Band gap and mean nearest-neighbour distance of 6 crystals that contain palladium, from AM05 calculations in SIESTA.

```
crystal              band gap (eV)  mean nearest-neighbour distance (Å)
Rb2PdCl4 (P4/mmm)              1.7                                 2.60
CaPd2Ge2 (I4/mmm)              0.0                                 2.65
AgPd (P4/mmm)                  0.0                                 2.78
K2PdCl4 (P4/mmm)               1.5                                 2.56
Cs2PdCl4 (P4/mmm)              1.8                                 2.64
SrPd2 (cubic Laves)            0.0                                 2.90
```

Band gap rises steadily along K2PdCl4 1.5 eV, Rb2PdCl4 1.7 eV, Cs2PdCl4 1.8 eV, where one element moves down its group. Where mean nearest-neighbour distance is larger, band gap is mostly smaller. For Cs2PdCl4 the mean nearest-neighbour distance is larger than for K2PdCl4 (2.64 Å, 2.56 Å), but the band gap is larger (1.8 eV, 1.5 eV). CaPd2Ge2 and Cs2PdCl4 have nearly the same mean nearest-neighbour distance (2.65 Å, 2.64 Å) but clearly different band gap (0.0 eV, 1.8 eV). Crystals that contain chlorine (3 of them) average 1.7 eV in band gap, against 0.0 eV for the others. Calculated with AM05, band gaps usually come out smaller than in measurements.